Listed below are 13 crystals that contain scandium with their density, mean nearest-neighbour distance and band gap, each worked out in VASP 6.6.1 with optB86b-vdW.

```json
[
  {"crystal": "ScIn3", "structure": "Cu3Au type", "density (g/cm³)": 7.13, "mean nearest-neighbour distance (Å)": 3.18, "band gap (eV)": 0.00},
  {"crystal": "Sc2AlN3", "structure": "P-3m1", "density (g/cm³)": 4.25, "mean nearest-neighbour distance (Å)": 2.16, "band gap (eV)": 0.38},
  {"crystal": "ScSi3", "structure": "Cu3Au type", "density (g/cm³)": 3.45, "mean nearest-neighbour distance (Å)": 2.80, "band gap (eV)": 0.00},
  {"crystal": "Sc2Si", "structure": "P-62m", "density (g/cm³)": 3.29, "mean nearest-neighbour distance (Å)": 2.79, "band gap (eV)": 0.00},
  {"crystal": "ScAl", "structure": "CsCl type", "density (g/cm³)": 3.15, "mean nearest-neighbour distance (Å)": 2.91, "band gap (eV)": 0.00},
  {"crystal": "ScAg", "structure": "CsCl type", "density (g/cm³)": 6.45, "mean nearest-neighbour distance (Å)": 2.95, "band gap (eV)": 0.00},
  {"crystal": "ScAl3N4", "structure": "P-43m", "density (g/cm³)": 3.29, "mean nearest-neighbour distance (Å)": 1.94, "band gap (eV)": 3.26},
  {"crystal": "ScTiBi2O6", "structure": "R3", "density (g/cm³)": 7.84, "mean nearest-neighbour distance (Å)": 2.09, "band gap (eV)": 0.00},
  {"crystal": "Y3ScO", "structure": "Pm-3m", "density (g/cm³)": 4.84, "mean nearest-neighbour distance (Å)": 2.61, "band gap (eV)": 0.00},
  {"crystal": "ScPt", "structure": "CsCl type", "density (g/cm³)": 11.29, "mean nearest-neighbour distance (Å)": 2.84, "band gap (eV)": 0.00},
  {"crystal": "ScBiO3", "structure": "R3c", "density (g/cm³)": 7.35, "mean nearest-neighbour distance (Å)": 2.12, "band gap (eV)": 3.06},
  {"crystal": "Li2ScRhO4", "structure": "P-3m1", "density (g/cm³)": 3.85, "mean nearest-neighbour distance (Å)": 1.85, "band gap (eV)": 1.08},
  {"crystal": "ScBi2S4I", "structure": "P4/mmm", "density (g/cm³)": 4.49, "mean nearest-neighbour distance (Å)": 2.78, "band gap (eV)": 0.00}
]
```

A larger mean nearest-neighbour distance mostly goes with a smaller band gap in this table, although the trend is not strict. Not every crystal fits, though. Sc2AlN3 has a larger mean nearest-neighbour distance than ScTiBi2O6 (2.16 Å against 2.09 Å), yet a larger band gap (0.38 eV against 0.00 eV). Compare ScTiBi2O6 with ScBiO3: the mean nearest-neighbour distance is almost equal, 2.09 Å against 2.12 Å, while the band gap is 0.00 eV against 3.06 eV.